Surface energy and band gap of films that contain beryllium

We start with a table of 9 films that contain beryllium. Its columns show the surface energy and band gap, each calculated with Quantum ESPRESSO at the PBEsol level.

| crystal | crystal structure | film | surface energy (J/m²) | band gap (eV) |
|---|---|---|---|---|
| Zn2BeS3(11-20) | P3m1 | 3.7 Å | 0.4 | 3.4 |
| NaBeAs(11-20) | P6_3/mmc | 5.7 Å | 0.9 | 1.3 |
| ZnBe3O4(110) | Amm2 | 5.1 Å | 1.3 | 3.0 |
| LiBeBO3(010) | P-1 | 11.9 Å | 1.3 | 4.6 |
| BeO(10-10) | wurtzite | 11.7 Å | 1.5 | 5.7 |
| BeCo2Si(110) | Heusler | 9.4 Å | 2.6 | 0.0 |
| BeCo(110) | CsCl type | 3.6 Å | 3.0 | 0.0 |
| VBe2(10-10) | P6_3/mmc | 11.3 Å | 3.0 | 0.0 |
| Ta2Be(101) | I4/mcm | 9.4 Å | 3.1 | 0.0 |

- Averaged over the 3 crystals that contain oxygen, the band gap is 4.4 eV, compared with 0.8 eV for the remaining crystals.
- In most cases, a crystal whose band gap is larger has a lower surface energy.
- Compared with NaBeAs(11-20), BeO(10-10) has the larger band gap (5.7 eV against 1.3 eV), yet its surface energy of 1.5 J/m² is higher than the 0.9 J/m² of NaBeAs(11-20).